Substitution energy and distance to the site's neighbours calculated for point defects in crystals that contain lithium

The following table contains calculated values of substitution energy and distance to the site's neighbours for 12 point defects in crystals that contain lithium. The calculations were carried out in VASP 6.6.1 with PBEsol.

```json
[
  {"crystal": "Li3Mg3Ag2", "crystal structure": "Amm2", "defect": "Cd-doped, cell of 32 atoms", "substitution energy (eV)": -0.2, "mean distance to neighbours (Å)": 2.9508},
  {"crystal": "LiMg7", "crystal structure": "P-6m2", "defect": "Zn-doped, cell of 32 atoms", "substitution energy (eV)": 0.0, "mean distance to neighbours (Å)": 3.0959},
  {"crystal": "Li3Ag", "crystal structure": "P6_3/mmc", "defect": "Cu-doped, cell of 24 atoms", "substitution energy (eV)": 0.2, "mean distance to neighbours (Å)": 2.7484},
  {"crystal": "LiSc2Pt", "crystal structure": "Heusler", "defect": "Y-doped, cell of 32 atoms", "substitution energy (eV)": 0.3, "mean distance to neighbours (Å)": 2.8963},
  {"crystal": "LiGa2Ir", "crystal structure": "Heusler", "defect": "Sn-doped, cell of 32 atoms", "substitution energy (eV)": 0.6, "mean distance to neighbours (Å)": 2.6842},
  {"crystal": "LiAlO2", "crystal structure": "P4_12_12", "defect": "Na-doped, cell of 32 atoms", "substitution energy (eV)": 1.0, "mean distance to neighbours (Å)": 2.1971},
  {"crystal": "Li2GaIr", "crystal structure": "F-43m", "defect": "Hg-doped, cell of 32 atoms", "substitution energy (eV)": 1.4, "mean distance to neighbours (Å)": 2.6691},
  {"crystal": "LiNbO2", "crystal structure": "P6_3/mmc", "defect": "Ca-doped, cell of 32 atoms", "substitution energy (eV)": 1.5, "mean distance to neighbours (Å)": 2.2187},
  {"crystal": "LiIn2AgTe4", "crystal structure": "I-4", "defect": "Cd-doped, cell of 32 atoms", "substitution energy (eV)": 1.7, "mean distance to neighbours (Å)": 2.8273},
  {"crystal": "LiInAsCl", "crystal structure": "R3m", "defect": "Se-doped, cell of 28 atoms", "substitution energy (eV)": 1.7, "mean distance to neighbours (Å)": 2.5046},
  {"crystal": "NaLiTa2O6", "crystal structure": "R3", "defect": "W-doped, cell of 40 atoms", "substitution energy (eV)": 3.2, "mean distance to neighbours (Å)": 1.9393},
  {"crystal": "LiNbO3", "crystal structure": "R3c", "defect": "Ga-doped, cell of 40 atoms", "substitution energy (eV)": 7.9, "mean distance to neighbours (Å)": 1.9798}
]
```

A larger distance to the site's neighbours mostly goes with a lower substitution energy in this table, but not in every case. An exception to this tendency is formed by Cd-doped LiIn2AgTe4 and Na-doped LiAlO2. The distance to the site's neighbours of Cd-doped LiIn2AgTe4 is larger (2.8273 Å against 2.1971 Å), yet its substitution energy (1.7 eV) is higher than that of Na-doped LiAlO2 (1.0 eV). Neutral defects are assumed, and the defect energies are calculated for atoms exchanged with the pure elements.